# Debye temperature and elastic constant C12 calculated for crystals of space group Fm-3m

The Debye temperature and elastic constant C12 shown here were obtained from PBE calculations in VASP 6.6.1 for 12 crystals of space group Fm-3m.

| crystal | elastic Debye temperature (K) | C12 (GPa) |
|---|---|---|
| K2ReBr6 | 115 | 8.19 |
| K2HfCl6 | 151 | 8.53 |
| Cs2SiF6 | 158 | 12.07 |
| Ag2SiF6 | 167 | 28.75 |
| Rb2SiF6 | 199 | 12.99 |
| Cs2NaBiF6 | 215 | 19.70 |
| K2SiF6 | 252 | 14.11 |
| Ca6SnPbO2 | 369 | 28.55 |
| K2LiAlF6 | 394 | 42.29 |
| Ba2YNbO6 | 482 | 70.28 |
| KLaZr2O6 | 549 | 77.59 |
| Li3P | 666 | 33.64 |

When the crystals were compared, those with a higher elastic constant C12 mostly also had a higher Debye temperature. This did not hold for Ag2SiF6 and K2SiF6. The elastic constant C12 of Ag2SiF6 was higher, 28.75 GPa against 14.11 GPa, yet its Debye temperature was lower, 167 K against 252 K. Splitting the table into the 3 crystals that contain oxygen and the rest gave a mean Debye temperature of 467 K for the first group and 257 K for the second.